Transverse speed of sound, bulk modulus, Poisson's ratio and formation energy of crystals that contain silver, as calculated

What you see in the table are the transverse speed of sound, bulk modulus, Poisson's ratio and formation energy of 13 crystals that contain silver, calculated with PET-OMAD-S using UPET. These results say nothing about whether every crystal here can be made. Some are known only on paper.

\begin{tabular}{lrrrr}
\hline
crystal & transverse speed of sound (km/s) & bulk modulus (GPa) & Poisson's ratio & formation energy (eV/atom) \\
\hline
Ag3Pb (Cu3Au type) & 1.3 & 77 & 0.39 & 0.097 \\
AgPtBi2 (P-3m1) & 1.4 & 79 & 0.36 & -0.141 \\
TlAgSe2 (I-42d) & 1.4 & 48 & 0.37 & -0.148 \\
NaAgTe (P4/nmm) & 1.4 & 30 & 0.32 & -0.510 \\
MgAg2SnTe3S (Cc) & 1.5 & 37 & 0.35 & -0.313 \\
AlGaAg2Se4 (I-4) & 1.6 & 58 & 0.39 & -0.488 \\
CuAg11Sn4 (Fmm2) & 1.6 & 93 & 0.37 & -0.029 \\
Cu2AgSn (P2\_1/m) & 1.8 & 105 & 0.37 & 0.013 \\
Ag3Pt (Cu3Au type) & 1.8 & 145 & 0.36 & 0.022 \\
Y3Mg3Ag2Hg (Amm2) & 1.8 & 54 & 0.34 & -0.193 \\
Al2Ag2Se3S (C2) & 1.8 & 40 & 0.33 & -0.614 \\
Al3Ag (Cu3Au type) & 2.6 & 91 & 0.34 & 0.027 \\
Ta2Al5Ag (P4/mmm) & 3.1 & 134 & 0.27 & -0.130 \\
\hline
\end{tabular}

- If you sort by bulk modulus, the formation energy tends to climb along with it. It is a tendency, not a strict rule.
- One pair that breaks the pattern is Ta2Al5Ag and Ag3Pb. The bulk modulus of Ta2Al5Ag is 134 GPa and that of Ag3Pb is 77 GPa, yet the formation energy of Ta2Al5Ag, −0.130 eV/atom, is lower than the 0.097 eV/atom of Ag3Pb.
- The formation energy is highest for Ag3Pb (0.097 eV/atom) and lowest for Al2Ag2Se3S (−0.614 eV/atom).
- Averaged over the 3 crystals that contain selenium, the formation energy is −0.417 eV/atom. Over the remaining crystals it is −0.116 eV/atom.